## Films that contain titanium: density of states near the Fermi level, surface energy and mean nearest-neighbour distance

The table below lists density of states near the Fermi level, surface energy and mean nearest-neighbour distance for 9 films that contain titanium, calculated with PBEsol in the unnamed code.

```
crystal,crystal structure,film,DOS within 0.2 eV of the Fermi level (states/eV per atom),surface energy (J/m²),mean nearest-neighbour distance (Å)
Ti4Al3(0001),P6_3/m,6.7 Å,1.23,1.938,2.73
ZrHfTiN3(11-20),P3m1,7.8 Å,0.53,2.938,2.09
TiW(010),Cmmm,6.8 Å,1.54,2.708,2.67
TiAlRu2(110),P4/mmm,10.7 Å,0.67,2.655,2.57
TiAl2(100),Cmmm,7.8 Å,0.76,1.926,2.73
TiPdSi2(010),Pmc2_1,14.3 Å,0.59,1.574,2.43
TiNbO4(010),Cmmm,10.1 Å,0.56,0.627,1.93
HfTiB2(100),Pmn2_1,9.4 Å,0.58,3.200,2.07
TiSiGe(100),C2/c,8.5 Å,0.50,1.800,2.55
```

As a tendency, the crystals whose density of states near the Fermi level is higher also show a larger mean nearest-neighbour distance. HfTiB2(100) and TiSiGe(100) do not follow the tendency. The density of states near the Fermi level is 0.58 states/eV per atom for HfTiB2(100) and 0.50 states/eV per atom for TiSiGe(100), so higher for HfTiB2(100), while the mean nearest-neighbour distance of HfTiB2(100) (2.07 Å) is smaller than that of TiSiGe(100) (2.55 Å). The density of states near the Fermi level ranges from 0.50 states/eV per atom for TiSiGe(100) to 1.54 states/eV per atom for TiW(010).